None of the values below were measured. The mean nearest-neighbour distance and density of these 13 crystals that contain sodium were calculated with PET-MAD-S 1.6 in UPET. Unlike the other columns, the mean atomic mass needs no calculation, since the formula alone fixes it.

| crystal | structure | mean nearest-neighbour distance (Å) | mean atomic mass (u) | density (g/cm³) |
|---|---|---|---|---|
| NaAu2 | P6_3/mmc | 2.913 | 139 | 11.32 |
| NaLiHgTe2 | P-4m2 | 2.913 | 97 | 5.27 |
| Cs2NaBr3 | P-3m1 | 3.349 | 88 | 3.69 |
| NaSbSe2 | P2/c | 2.705 | 76 | 4.61 |
| Na3Li3CdBr8 | C2/m | 2.820 | 56 | 3.70 |
| Na3AsSe3 | P2_13 | 2.667 | 54 | 3.59 |
| NaAgO | half-Heusler | 2.426 | 49 | 5.55 |
| NaLaZr2O6 | P4/mmm | 2.217 | 44 | 5.23 |
| NaIO2F2 | Cmcm | 1.966 | 37 | 3.93 |
| NaLiBrCl | R3m | 2.710 | 36 | 2.83 |
| Na2CuCl3 | P-3m1 | 2.677 | 36 | 3.01 |
| Na3ClO | Pm-3m | 2.414 | 24 | 2.25 |
| Na3LiF4 | Pm-3m | 2.248 | 19 | 2.77 |

Cs2NaBr3 tops the list for mean nearest-neighbour distance with 3.349 Å, while NaIO2F2 comes last with 1.966 Å. As a rule, mean nearest-neighbour distance and mean atomic mass rise together in this table. NaLiBrCl and NaAgO go against this tendency. NaLiBrCl has the larger mean nearest-neighbour distance (2.710 Å against 2.426 Å), yet its mean atomic mass is lower than that of NaAgO: 36 u compared with 49 u. Likewise, the mean nearest-neighbour distance of Na3ClO is larger than that of NaIO2F2, 2.414 Å compared with 1.966 Å, and still its mean atomic mass is lower: 24 u for Na3ClO, 37 u for NaIO2F2.